## Table of band gaps for crystals with the zinc-blende structure

This table collects calculated values of band gaps for 7 crystals with the zinc-blende structure. The calculations used LDA as implemented in Elk 10.4.9. The calculations start from structures relaxed with another method, rev-vdW-DF2. The column of mean atomic masses is taken from the formulas rather than computed.

\begin{tabular}{lrr}
\hline
crystal & band gap (eV) & mean atomic mass (u) \\
\hline
BN & 4.3 & 12.41 \\
SiC & 1.3 & 20.05 \\
ZnO & 0.6 & 40.69 \\
GeS & 0.0 & 52.34 \\
GeTe & 0.0 & 100.11 \\
SnTe & 0.0 & 123.16 \\
PbSe & 0.5 & 143.09 \\
\hline
\end{tabular}

Crystals with a larger band gap tend to have a lower mean atomic mass. PbSe and GeS form an exception. The band gap of PbSe (0.5 eV) is larger than that of GeS (0.0 eV). Even so, the mean atomic mass of PbSe (143.09 u) is higher than that of GeS (52.34 u).